Here we look at 11 point defects in crystals that contain yttrium. For each one the table gives maximum shift of a host atom, defect formation energy and outward shift of the neighbours, calculated with PBEsol using VASP.

```
crystal    crystal structure                                                                     defect  max. shift of a host atom (Å)  defect formation energy (eV)  mean outward shift of neighbours (Å)
Y2ScAlN4                P2/m                           Al-on-Y antisite (site 2 of 2), cell of 32 atoms                           0.17                          1.62                                −0.136
YSe                rock salt                                                Y vacancy, cell of 31 atoms                           0.06                         −2.75                                −0.059
YNiBi                  I-4m2  Y-on-Bi antisite, +2% biaxial strain in the (001) plane, cell of 24 atoms                           0.07                          2.94                                −0.053
YCuAs2                P4/nmm                                                Y vacancy, cell of 31 atoms                           0.13                          4.97                                −0.032
YCdPt                   I4mm                                        Pt-on-Cd antisite, cell of 27 atoms                           0.34                         −1.03                                 0.009
Y3Au2                 P4/mbm                                               Au vacancy, cell of 29 atoms                           0.12                          2.48                                 0.010
YInN2                   R-3m                                                N vacancy, cell of 27 atoms                           0.07                          3.01                                 0.017
YAl2GaN4               P-42m                                        Ga-on-Al antisite, cell of 32 atoms                           0.06                          1.65                                 0.055
YSc2InN4               I-4m2                           Y-on-Sc antisite (site 1 of 2), cell of 32 atoms                           0.09                          0.45                                 0.067
YScAl2N4                R-3m                                               Sc vacancy, cell of 31 atoms                           0.10                          9.40                                 0.087
Y2Sc2AlN5                R3m                                 Sc vacancy (site 1 of 2), cell of 29 atoms                           0.17                          9.93                                 0.163
```

The maximum shift of a host atom and the defect formation energy show no clear relation in this table.

The defects are neutral. Their energies are for atoms exchanged with the pure elements.